# Values of volume per atom, elastic constant C13 and elastic constant C44 in crystals of two elements

The table lists the volume per atom, elastic constant C13 and elastic constant C44 of 17 crystals of two elements, calculated with PET-OMat-S in UPET.

```
crystal            volume per atom (Å³)  C13 (GPa)  C44 (GPa)
HfO2 (I4/m)                       14.59     -65.58       35.1
TaS4 (P4/mcc)                     18.56      11.11       41.7
Na2Pt (P6_3/mmc)                  21.66      11.32        8.1
MgTe (wurtzite)                   34.52      21.54       10.3
AlSb (wurtzite)                   30.24      21.60       24.3
GeO2 (R32)                        19.37      39.85       24.9
LiTi2 (P6_3/mmc)                  16.26      47.70       35.2
Ag5Bi (R32)                       20.03      57.10       21.7
ThAg2 (P6/mmm)                    23.23      58.19       26.5
CoAg (WC type)                    14.55      69.20       32.2
Pt2Bi3 (P6_3/mmc)                 25.54      76.45       23.4
NbCu (WC type)                    15.57      82.21       47.5
Zr8N5 (P-4m2)                     15.02      98.29       80.1
Ni7Si4 (P-6m2)                    11.49     111.21       45.6
Fe4W (I4/m)                       11.57     117.70      140.4
PtAs (NiAs type)                  18.28     119.92        4.4
NbMo3 (P4/mmm)                    16.35     145.50       72.3
```

The highest elastic constant C44 belongs to Fe4W and the lowest elastic constant C44 to PtAs. Where the volume per atom is larger, the elastic constant C44 is usually lower. AlSb and PtAs do not follow this: AlSb has the larger volume per atom (30.24 Å³ against 18.28 Å³), but its elastic constant C44 is higher (24.3 GPa against 4.4 GPa). A further exception: NbMo3 has the larger volume per atom (16.35 Å³ against 14.55 Å³ for CoAg), yet its elastic constant C44 is higher (72.3 GPa against 32.2 GPa).